**Table of maximum gap near the Fermi level, maximum atomic spin moment and change in volume per atom: sulfur-doped crystals**

The table gives maximum gap near the Fermi level, maximum atomic spin moment and change in volume per atom for 6 sulfur-doped crystals, calculated with r2SCAN+rVV10 in the unnamed plane-wave code.

```
crystal    crystal structure                                                              defect  max. gap near the Fermi level (eV)  max. spin moment of an atom (μB)  change in volume (%)
Mg2VO3                  Immm                                           S-doped, cell of 36 atoms                                 2.0                              2.29                  4.44
CaF2                fluorite                                           S-doped, cell of 48 atoms                                 5.2                              0.60                  3.39
SrHBr                 P4/nmm                                           S-doped, cell of 48 atoms                                 3.2                              0.59                 -0.31
LiCl                    Immm  S-doped, +1.5% biaxial strain in the (110) plane, cell of 54 atoms                                 5.2                              0.56                 -0.33
Te6Br2O11               Cmcm                                           S-doped, cell of 38 atoms                                 2.1                              0.70                 -0.64
PbI2                    P3m1                                           S-doped, cell of 36 atoms                                 2.5                              0.27                 -1.85
```

The maximum atomic spin moment ranges from 0.27 μB for S-doped PbI2 to 2.29 μB for S-doped Mg2VO3. On the whole, the change in volume per atom is larger where the maximum atomic spin moment is larger. One exception: S-doped Te6Br2O11 has a larger maximum atomic spin moment than S-doped SrHBr, 0.70 μB against 0.59 μB, but a smaller change in volume per atom, -0.64 % against -0.31 %. For S-doped CaF2 and S-doped SrHBr the maximum atomic spin moment is nearly equal, 0.60 μB against 0.59 μB, whilst the change in volume per atom is 3.39 % against -0.31 %.